Films with (11-20) faces that contain sulfur compared by surface energy, electron affinity and band gap

We calculated the surface energy, electron affinity and band gap of 10 films with (11-20) faces that contain sulfur. The method was PBEsol, and the runs were done in GPAW.

```
crystal           crystal structure    film  surface energy (J/m²)  electron affinity (eV)  band gap (eV)
MnZnS2(11-20)                  P3m1   3.8 Å                  0.446                     4.4           0.84
ScCuS2(11-20)                  P3m1   9.3 Å                  0.750                     3.9           1.01
Ga2CS(11-20)                    R3m   7.0 Å                  1.125                     4.1           1.10
AlInS3(11-20)                   R3c   6.3 Å                  0.560                     4.9           1.24
LiGaS2(11-20)                  P3m1  15.2 Å                  0.250                     4.4           1.35
YCuSO(11-20)                    R3m   9.5 Å                  0.975                     2.5           1.62
BaPbS2(11-20)                  R-3m   8.7 Å                  0.448                     2.1           1.92
LiAlS2(11-20)                  P3m1  11.3 Å                  0.297                     3.7           2.36
MgZn2SeS2(11-20)               P3m1   5.9 Å                  0.540                     3.4           2.50
CsLuS2(11-20)              P6_3/mmc   3.9 Å                  0.389                     2.2           2.89
```

Put the band gap next to the electron affinity. Where the band gap is larger, the electron affinity is mostly smaller. LiGaS2(11-20) and ScCuS2(11-20) break the pattern. The band gap of LiGaS2(11-20) is larger: 1.35 eV against 1.01 eV. But its electron affinity is larger: 4.4 eV against 3.9 eV.

LiAlS2(11-20) and YCuSO(11-20) are another case. Compare the band gap first: 2.36 eV for LiAlS2(11-20) and 1.62 eV for YCuSO(11-20). So LiAlS2(11-20) has the larger band gap. Now the electron affinity: 3.7 eV for LiAlS2(11-20) and 2.5 eV for YCuSO(11-20). So the electron affinity of LiAlS2(11-20) is larger, which goes against the tendency. In the table, CsLuS2(11-20) has the largest band gap. That value is 2.89 eV. At the other end sits MnZnS2(11-20), with 0.84 eV.